For 10 crystals that contain indium, the table gives the elastic constant C12 and elastic constant C33. These are calculated values, obtained with PBE in VASP 6.6.1.

| crystal | C12 (GPa) | C33 (GPa) |
|---|---|---|
| YSc2InN4 (I4/mmm) | 97.4 | 303.9 |
| LiInAg6O4 (R-3m) | 64.2 | 63.4 |
| Sc4GaIn (P-6m2) | 66.1 | 128.8 |
| AlInAs2 (R3m) | 35.5 | 113.3 |
| InAlN2 (P4/mmm) | 50.4 | 306.2 |
| GaInS2 (P4/mmm) | 49.8 | 107.3 |
| ScAlIn2N4 (P-42m) | 118.6 | 172.9 |
| In3I2Br (P-6m2) | 11.5 | 24.3 |
| GaInSb2 (P3m1) | 26.7 | 86.4 |
| GaInB2N4 (P-42m) | 153.3 | 430.0 |

Of all the crystals listed, GaInB2N4 has the highest elastic constant C12 (153.3 GPa) and In3I2Br the lowest (11.5 GPa). On the whole, a higher elastic constant C33 goes with a higher elastic constant C12, but not in every case.

Compare AlInAs2 and LiInAg6O4. The elastic constant C33 is higher for AlInAs2 (113.3 GPa against 63.4 GPa), but the elastic constant C12 of AlInAs2 is lower (35.5 GPa against 64.2 GPa), contrary to the trend. Taking only the 4 crystals that contain nitrogen, the mean elastic constant C12 is 104.9 GPa. The remaining crystals average 42.3 GPa.